## Calculated density, density of states near the Fermi level and lattice parameter a of crystals of space group Pmmm that contain nitrogen

The density, density of states near the Fermi level and lattice parameter a of 10 crystals of space group Pmmm that contain nitrogen in this table come from PBEsol calculations in the unnamed plane-wave code. The mean atomic mass is not a calculated result. It follows from the formula.

```
crystal	mean atomic mass (u)	density (g/cm³)	DOS within 0.2 eV of the Fermi level (states/eV per atom)	a (Å)
Cd2Co3Ni3N2	60.57	9.2	0.8	3.7310
ZrHf3N4	85.34	12.3	0.3	3.1898
Hf3NbN4	85.55	12.7	0.3	3.1599
Hf3TiN4	79.92	12.1	0.3	3.1442
Hf3VN4	80.31	12.3	0.4	3.1320
ZrHfTi2N4	52.68	8.3	0.4	3.1084
ZrTi3N4	36.36	6.0	0.4	3.0406
HfTi3N4	47.26	7.9	0.4	3.0392
Ti3NbN4	36.57	6.3	0.4	3.0010
Ti3MoN4	36.95	6.5	0.5	2.9701
```

Where the mean atomic mass is higher, the lattice parameter a is usually larger too. Compare Hf3NbN4 and Cd2Co3Ni3N2: the mean atomic mass is higher for Hf3NbN4 (85.55 u, against 60.57 u), but the lattice parameter a is smaller (3.1599 Å, against 3.7310 Å).